The table lists Poisson's ratio, Debye temperature and shear modulus for 14 crystals that contain tungsten, all calculated with MACE-MPA-0 in MACE 0.3.16.

```
crystal            Poisson's ratio  elastic Debye temperature (K)  shear modulus (GPa)
WMo4C5 (Amm2)               0.3105                            623                  168
V5WN6 (C2/m)                0.3313                            588                  107
TiWSi4 (P4/nmm)             0.2267                            586                  126
Re2WO9 (P-3m1)              0.2739                            558                  114
HfTaWC3 (Imm2)              0.2627                            552                  199
CaMg2WO6 (P2_1/c)           0.2690                            518                   65
WMoC (Pna2_1)               0.3317                            453                  128
W3Mo4 (C2/m)                0.3274                            406                  131
NbReW (Cmme)                0.3340                            377                  129
HfTi2WO8 (Cm)               0.3672                            374                   42
TaWSi2 (Pmc2_1)             0.3372                            351                   79
Al2NiW (Heusler)            0.3968                            300                   41
YTaWMo3 (R3m)               0.3602                            284                   56
Hf4WSi5 (R-3m)              0.3282                            279                   46
```

Sorting by Poisson's ratio roughly reverses the order by Debye temperature, with a higher Poisson's ratio usually meaning a lower Debye temperature. Compared with CaMg2WO6, V5WN6 has a higher Poisson's ratio, 0.3313 against 0.2690, and nevertheless a higher Debye temperature, 588 K against 518 K. A pair worth recording: V5WN6 and NbReW, nearly matched in Poisson's ratio (0.3313, 0.3340) but clearly apart in Debye temperature (588 K, 377 K). WMo4C5 has the highest Debye temperature of the set, 623 K, while the lowest Debye temperature is that of Hf4WSi5, 279 K.